We report the mean nearest-neighbour distance, density and formation energy of 9 crystals of space group R3m, calculated at the PBEsol level with GPAW 26.7.0. Mean atomic masses follow directly from the chemical formulae and were not computed.

| crystal | mean nearest-neighbour distance (Å) | mean atomic mass (u) | density (g/cm³) | formation energy (eV/atom) |
|---|---|---|---|---|
| Ti4SeS7 | 2.396 | 41 | 3.63 | -1.3178 |
| Al3Ga4InAs8 | 2.470 | 67 | 4.72 | -0.3307 |
| AlInAs2 | 2.500 | 73 | 4.77 | -0.2976 |
| NaBiTe2 | 2.930 | 122 | 5.09 | -0.3010 |
| Ga2BiAs | 2.538 | 106 | 6.46 | -0.0792 |
| CdHgSeS | 2.555 | 106 | 6.57 | -0.3993 |
| Ti3NbCo8 | 2.447 | 59 | 8.23 | -0.3100 |
| Hf2CN | 2.128 | 96 | 10.58 | -0.9546 |
| YTaW3Mo | 2.824 | 153 | 14.05 | 0.1014 |

The largest mean nearest-neighbour distance in the table belongs to NaBiTe2 (2.930 Å), the smallest to Hf2CN (2.128 Å). Crystals with a higher mean atomic mass tend to have a larger mean nearest-neighbour distance as well. This does not hold for Hf2CN and Al3Ga4InAs8: Hf2CN has the higher mean atomic mass (96 u against 67 u), but its mean nearest-neighbour distance is smaller (2.128 Å against 2.470 Å).